### Gap between filled and empty levels and maximum shift of a host atom across point defects in crystals that contain selenium

The table below lists the gap between filled and empty levels and maximum shift of a host atom of 6 point defects in crystals that contain selenium, calculated with r2SCAN+rVV10 in VASP 6.6.1.

| crystal | crystal structure | defect | gap between filled and empty levels (eV) | max. shift of a host atom (Å) |
|---|---|---|---|---|
| W2Te2SeS | P3m1 | S-on-Te antisite (site 1 of 2), cell of 24 atoms | 0.447 | 0.1 |
| Mo4Te5Se3 | Pm | Mo vacancy (site 2 of 4), cell of 23 atoms | 0.000 | 0.4 |
| MoTeSe | P6_3mc | Mo vacancy, cell of 23 atoms | 0.000 | 0.1 |
| WMoTe2Se2 | P3m1 | W-on-Se antisite (next to 3 Mo), cell of 24 atoms | 0.000 | 0.2 |
| WMo3Te6Se2 | Pm | Se-on-Te antisite (site 1 of 6), cell of 24 atoms | 0.868 | 0.1 |
| CdPbSeS | R3m | S interstitial, cell of 29 atoms | 1.004 | 0.7 |

We see no consistent pattern linking gap between filled and empty levels to maximum shift of a host atom among these crystals.